For 13 crystals of three elements, the formation energy and minimum direct gap were calculated with TPSS using VASP, and the results are collected in the table.

<table>
<tr><th>crystal</th><th>structure</th><th>formation energy (eV/atom)</th><th>minimum direct gap (eV)</th></tr>
<tr><td>Ba2BeN2</td><td>I4/mmm</td><td>-0.737</td><td>0.89</td></tr>
<tr><td>Mg4Ta2S9</td><td>P-3c1</td><td>-1.176</td><td>1.16</td></tr>
<tr><td>Al3InO6</td><td>C2/m</td><td>-2.644</td><td>3.43</td></tr>
<tr><td>Ga2TeS2</td><td>I4_1md</td><td>-0.588</td><td>2.33</td></tr>
<tr><td>Ga2Si2O7</td><td>C2/m</td><td>-2.384</td><td>3.76</td></tr>
<tr><td>InBN2</td><td>R3m</td><td>0.192</td><td>0.65</td></tr>
<tr><td>Hf2N2O</td><td>P-3m1</td><td>-2.144</td><td>1.99</td></tr>
<tr><td>NaGeI3</td><td>cubic perovskite</td><td>-0.670</td><td>0.47</td></tr>
<tr><td>GaInN2</td><td>Pmc2_1</td><td>-0.180</td><td>0.33</td></tr>
<tr><td>Li6I3N</td><td>P-3m1</td><td>-0.924</td><td>2.19</td></tr>
<tr><td>SrTiO3</td><td>R-3c</td><td>-3.232</td><td>2.00</td></tr>
<tr><td>ScAl3O6</td><td>Cm</td><td>-3.195</td><td>4.50</td></tr>
<tr><td>YAlO3</td><td>cubic perovskite</td><td>-3.356</td><td>3.55</td></tr>
</table>

The minimum direct gap and the formation energy mostly ran in opposite directions: crystals with a larger minimum direct gap generally showed a lower formation energy. Ga2TeS2 did not follow this tendency. Its minimum direct gap was larger than that of Mg4Ta2S9 (2.33 eV against 1.16 eV), yet its formation energy was higher, at -0.588 eV/atom against -1.176 eV/atom.